**Data on distance to the site's neighbours, substitution energy and gap between filled and empty levels for tellurium-doped crystals that contain oxygen**

Using the unnamed code with r2SCAN, we calculated the distance to the site's neighbours, substitution energy and gap between filled and empty levels of 11 tellurium-doped crystals that contain oxygen, and the results are collected in the table.

```
crystal  crystal structure                      defect  mean distance to neighbours (Å)  substitution energy (eV)  gap between filled and empty levels (eV)
Bi2SeO2             I4/mmm  Te-doped, cell of 25 atoms                             3.59                      0.59                                      0.69
ThSeO               P4/nmm  Te-doped, cell of 24 atoms                             3.33                      1.30                                      1.13
Na3ClO               Pm-3m  Te-doped, cell of 40 atoms                             3.18                      2.95                                      0.00
Cd5S4O               I-4m2  Te-doped, cell of 30 atoms                             2.77                      0.90                                      1.01
NiO                   R-3m  Te-doped, cell of 28 atoms                             2.36                      6.16                                      0.00
ZnO               wurtzite  Te-doped, cell of 36 atoms                             2.34                      4.74                                      0.45
SnO2                  Pa-3  Te-doped, cell of 24 atoms                             2.17                      3.35                                      1.90
HfO2              P4_2/nmc  Te-doped, cell of 48 atoms                             2.15                      9.42                                      3.81
BiFeO3                 R3c  Te-doped, cell of 40 atoms                             2.15                      4.08                                      0.00
SrTiO3              I4/mcm  Te-doped, cell of 40 atoms                             2.10                      8.99                                      0.25
WO3                 P4/ncc  Te-doped, cell of 32 atoms                             1.89                      6.26                                      1.37
```

Sorting by distance to the site's neighbours shows a tendency: the larger the distance to the site's neighbours, the lower the substitution energy, with some departures. For Te-doped NiO (distance to the site's neighbours 2.36 Å, substitution energy 6.16 eV) and Te-doped SnO2 (distance to the site's neighbours 2.17 Å, substitution energy 3.35 eV), the tendency fails: the larger distance to the site's neighbours belongs to Te-doped NiO, yet its substitution energy is higher. Close in distance to the site's neighbours, at 2.17 Å and 2.15 Å, the crystals Te-doped SnO2 and Te-doped HfO2 still differ markedly in substitution energy, with 3.35 eV and 9.42 eV. Te-doped Bi2SeO2 has the largest distance to the site's neighbours in the table, at 3.59 Å, and Te-doped WO3 the smallest, at 1.89 Å.